Computed band gaps for a set of crystals that contain fluorine

Using VASP, we computed the band gaps of 10 crystals that contain fluorine at the PBE0 level. The results are listed in the table. The geometries underlying these results were relaxed with PBE in a preceding step. The mean atomic mass listed in the table is not a calculated quantity but follows directly from the chemical formula.

\begin{tabular}{lrr}
\hline
crystal & band gap (eV) & mean atomic mass (u) \\
\hline
MgF2 (Pa-3) & 9.774 & 20.77 \\
SrMgF4 (P4/mmm) & 8.515 & 31.32 \\
TiTl2F6 (P-3m1) & 6.008 & 63.40 \\
ScHF2 (P4/mmm) & 5.527 & 20.99 \\
LiCoF4 (I4\_1/amd) & 4.588 & 23.64 \\
NaBiCl2F2 (P4mm) & 4.581 & 56.81 \\
PbIF (P4/nmm) & 3.830 & 117.70 \\
NaBiBr2F2 (P4mm) & 3.179 & 71.63 \\
NaBiI2F2 (P4mm) & 2.913 & 87.29 \\
CsAuF2 (R-3m) & 2.775 & 91.97 \\
\hline
\end{tabular}

- The band gap and the mean atomic mass are inversely correlated: where the band gap is larger, the mean atomic mass is usually lower.
- Comparing SrMgF4 and ScHF2 shows a deviation from this behaviour, since SrMgF4 combines a larger band gap (8.515 eV against 5.527 eV) with a mean atomic mass that is higher (31.32 u against 20.99 u).
- Among the crystals considered, MgF2 has the largest band gap (9.774 eV), whereas CsAuF2 has the smallest band gap (2.775 eV).